Results of a calculation of maximum shift of a host atom and outward shift of the neighbours for aluminium vacancies

For this numerical experiment the maximum shift of a host atom and outward shift of the neighbours of 13 aluminium vacancies were calculated with PET-OMat-S, using UPET, and the results are collected in the following table.

```
crystal        crystal structure                                                defect  max. shift of a host atom (Å)  mean outward shift of neighbours (Å)
Al8As5P3                     R3m            Al vacancy (site 3 of 8), cell of 47 atoms                           0.12                                 -0.01
Al3CoNi2                    Cmmm  Al vacancy (next to 2 Co and 6 Ni), cell of 23 atoms                           0.03                                 -0.02
ScAlGa2O6                     R3                          Al vacancy, cell of 39 atoms                           0.29                                  0.25
AlGaAsN                     P3m1                          Al vacancy, cell of 35 atoms                           0.54                                  0.54
Al5GaIn2N8                  P3m1            Al vacancy (site 5 of 5), cell of 47 atoms                           0.38                                  0.34
AlGa3As3P                   Amm2                          Al vacancy, cell of 31 atoms                           0.30                                 -0.24
ScAl2BiO6                     R3            Al vacancy (site 2 of 2), cell of 39 atoms                           0.28                                  0.18
GaAlP2                       R3m                          Al vacancy, cell of 27 atoms                           0.63                                  0.01
TiAl2                       Cmcm  Al vacancy (next to 8 Al and 4 Ti), cell of 35 atoms                           0.09                                 -0.02
Al3GaIn2P6                    Cm            Al vacancy (site 1 of 2), cell of 35 atoms                           0.43                                 -0.11
BaAl9Fe2                  P6/mmm           Al vacancy (10-fold site), cell of 23 atoms                           0.09                                  0.01
Ti4Al11Ni                   P4mm            Al vacancy (site 7 of 7), cell of 31 atoms                           0.08                                 -0.03
Al2Ga3InAs4P2                 P1            Al vacancy (site 1 of 4), cell of 23 atoms                           0.56                                 -0.20
```

At the upper end of the outward shift of the neighbours values stands the Al vacancy in AlGaAsN with 0.54 Å, and at the lower end stands the Al vacancy in AlGa3As3P with -0.24 Å. The values of maximum shift of a host atom give no useful indication of the outward shift of the neighbours within this set of crystals. The 5 crystals that contain phosphorus have a mean outward shift of the neighbours of -0.11 Å, while the remaining crystals average 0.16 Å.